## Crystals of space group Fmm2 compared by band gap and formation energy

This table gives calculated band gap and formation energy of 12 crystals of space group Fmm2. The calculations were done with rev-vdW-DF2 in VASP 6.6.1.

```
crystal     band gap (eV)  formation energy (eV/atom)
Cr3InCl4O4           0.93                     −1.6491
B8PN7                2.08                     −0.9342
B8AsN7               1.78                     −0.7730
Pb8SeS7              1.03                     −0.6114
Sn8SeS7              0.39                     −0.5724
NbTl3P2Cl2           0.92                     −0.4425
B8SbN7               0.65                     −0.4108
NbIn3P2Cl2           0.00                     −0.3995
NbAg3P2Cl2           0.00                     −0.1889
Te2S                 0.00                      0.1320
InB2P3               0.00                      0.1992
AlB2As3              0.00                      0.4360
```

In B8PN7 2.08 eV, B8AsN7 1.78 eV, B8SbN7 0.65 eV, each step down the group lowers the band gap. A higher formation energy tends to come with a smaller band gap. Compare B8AsN7 and Cr3InCl4O4. With −0.7730 eV/atom, the formation energy of B8AsN7 is higher than the −1.6491 eV/atom of Cr3InCl4O4, yet its band gap, 1.78 eV, is larger than 0.93 eV. Crystals that contain nitrogen, 3 in number, average 1.50 eV in band gap, compared with 0.36 eV for the rest. Not every crystal here is known to exist outside calculations, and this kind of calculation does not show which ones can be made.